**A computational survey of band gap and effective electron mass in crystals that contain oxygen**

This table collects LDA results for the band gap and effective electron mass of 10 crystals that contain oxygen. I performed the calculations with Quantum ESPRESSO. The geometries come from an earlier relaxation with PBEsol, not from the method used for the properties. The mean atomic mass in the table is not a result of the calculations but follows directly from each formula.

| crystal | structure | band gap (eV) | electron mass (mₑ) | mean atomic mass (u) |
|---|---|---|---|---|
| Ba3TaNbO8 | R3m | 4.429 | 0.43 | 62.6 |
| Y2SiGeO7 | Cm | 4.390 | 0.47 | 35.5 |
| SrTiO3 | I4/mcm | 1.923 | 0.58 | 36.7 |
| ZrHf3O8 | Cm | 4.214 | 0.62 | 62.9 |
| Ba3SrTa2O9 | P-3m1 | 3.367 | 0.74 | 67.0 |
| TiPbBi2O6 | R3 | 2.026 | 0.92 | 76.9 |
| Sr2CaMoO6 | I4/m | 2.283 | 0.93 | 40.7 |
| KAgO2 | Cmcm | 0.995 | 1.04 | 44.7 |
| HfTiPb2O6 | R3m | 2.575 | 1.19 | 73.7 |
| MgTi2GeO6 | R3 | 1.551 | 2.27 | 28.9 |

Across the table, the band gap and the effective electron mass broadly move in opposite directions. Compare HfTiPb2O6 and SrTiO3. The band gap of HfTiPb2O6 is larger (2.575 eV against 1.923 eV), but its effective electron mass is larger (1.19 mₑ against 0.58 mₑ), contrary to the tendency. At the upper end of the effective electron mass values lies MgTi2GeO6 with 2.27 mₑ. At the lower end lies Ba3TaNbO8 with 0.43 mₑ. I find a mean effective electron mass of 1.24 mₑ for the 4 crystals that contain titanium, and of 0.70 mₑ for all others.